**Formation energy and band gap of crystals of space group R-3m that contain sulfur**

The values below are calculated with AM05 in VASP 6.6.1 and cover the formation energy and band gap of 6 crystals of space group R-3m that contain sulfur.

```
crystal	formation energy (eV/atom)	band gap (eV)
MgPbS2	-0.8773	0.795
ZrSn3S8	-0.5969	0.636
CdHgS2	-0.1933	0.000
Pb7Se3S4	-0.5201	0.263
CdPbS2	-0.4641	0.779
BePbS2	-0.3429	0.000
```

The data show a broad trend in which the formation energy is lower where the band gap is larger. CdPbS2 departs from this trend: its band gap is larger than that of ZrSn3S8 (0.779 eV against 0.636 eV), yet its formation energy is higher (-0.4641 eV/atom against -0.5969 eV/atom).

Calculations with AM05 usually give band gaps below the measured values.